The table lists the effective hole mass and density of 7 crystals that contain lithium, calculated with PBEsol in Quantum ESPRESSO.

| crystal | structure | hole mass (mₑ) | density (g/cm³) |
|---|---|---|---|
| Li4HI3 | Pm-3m | 1.208 | 3.664 |
| LiAlTe2 | R3m | 0.462 | 4.131 |
| LiInTe2 | I-42d | 0.354 | 4.840 |
| LiLaNb2O7 | I-4m2 | 1.503 | 5.036 |
| LiCoO2 | R-3m | 3.802 | 5.143 |
| RbLiTa2O6 | R32 | 1.884 | 7.385 |
| LiTa2CuO6 | R3 | 3.251 | 8.200 |

The highest density belongs to LiTa2CuO6 (8.200 g/cm³), the lowest density to Li4HI3 (3.664 g/cm³). Where the density is higher, the effective hole mass is mostly larger as well. LiInTe2 and Li4HI3 run against the tendency. LiInTe2 has the higher density, 4.840 g/cm³ against 3.664 g/cm³, yet the smaller effective hole mass, 0.354 mₑ against 1.208 mₑ. Averaged over the 4 crystals that contain oxygen, the density is 6.441 g/cm³. Over the others it is 4.212 g/cm³. Such calculations leave open whether all of these crystals can be made, and some have never existed beyond paper.